## Volume per atom, density and formation energy of crystals of space group Cmc2_1 that contain tellurium

Calculated values of the volume per atom, density and formation energy for 7 crystals of space group Cmc2_1 that contain tellurium are collected in the table. The calculations used PBE+D3(BJ) in GPAW 26.7.0. The mean atomic mass follows from the chemical formula alone and did not need any calculation.

| crystal | mean atomic mass (u) | volume per atom (Å³) | density (g/cm³) | formation energy (eV/atom) |
|---|---|---|---|---|
| WTeC | 107.8 | 16.50 | 10.85 | 0.5827 |
| MoTeC | 78.5 | 16.48 | 7.91 | 0.4831 |
| HfGeTe4 | 126.9 | 27.98 | 7.53 | -0.4679 |
| HfSiTe4 | 119.5 | 27.27 | 7.28 | -0.4379 |
| ZrPbTe4 | 134.8 | 30.97 | 7.23 | -0.4864 |
| ZrTiTe4 | 108.2 | 26.14 | 6.88 | -0.6288 |
| ZrGeTe4 | 112.4 | 28.11 | 6.64 | -0.5251 |

At the top of the range of density is WTeC with 10.85 g/cm³. At the bottom is ZrGeTe4 with 6.64 g/cm³. In most cases, a crystal with a higher density also has a higher formation energy. Against this tendency, HfGeTe4 has a higher density than HfSiTe4 (7.53 g/cm³ against 7.28 g/cm³) and still a lower formation energy (-0.4679 eV/atom against -0.4379 eV/atom).